The table lists bulk modulus, longitudinal speed of sound, transverse speed of sound and volume per atom for 11 crystals of space group P3m1. All values were calculated with r2SCAN in the unnamed code.

\begin{tabular}{lrrrr}
\hline
crystal & bulk modulus (GPa) & longitudinal speed of sound (km/s) & transverse speed of sound (km/s) & volume per atom (Å³) \\
\hline
CsScWMoO8 & 30 & 3.70 & 2.2 & 20.0 \\
InAlSb2 & 49 & 4.13 & 2.3 & 32.2 \\
Y3Sc2InSb6 & 63 & 4.20 & 2.3 & 28.2 \\
Si3Ge & 91 & 7.53 & 4.6 & 20.7 \\
Al2CuAg & 108 & 4.96 & 2.3 & 15.1 \\
HfNbSi & 130 & 4.73 & 2.4 & 19.1 \\
Al3CuPt & 138 & 5.78 & 3.3 & 15.4 \\
Al2CuRh & 139 & 5.70 & 2.9 & 14.0 \\
AlGa3In2N6 & 173 & 6.88 & 3.7 & 12.6 \\
TiNb2MoN4 & 322 & 8.82 & 5.2 & 10.4 \\
SiC7 & 348 & 15.51 & 10.2 & 6.8 \\
\hline
\end{tabular}

Longitudinal speed of sound and transverse speed of sound go together, as a rule. A higher longitudinal speed of sound mostly comes with a higher transverse speed of sound. Compare Al2CuAg with HfNbSi. The longitudinal speed of sound is 4.96 km/s for Al2CuAg and 4.73 km/s for HfNbSi. The transverse speed of sound is 2.3 km/s and 2.4 km/s. So Al2CuAg has the higher longitudinal speed of sound and yet the lower transverse speed of sound. The transverse speed of sound ranges from 2.2 km/s for CsScWMoO8 to 10.2 km/s for SiC7. The 3 crystals that contain silicon have a mean transverse speed of sound of 5.7 km/s. The others average 3.0 km/s.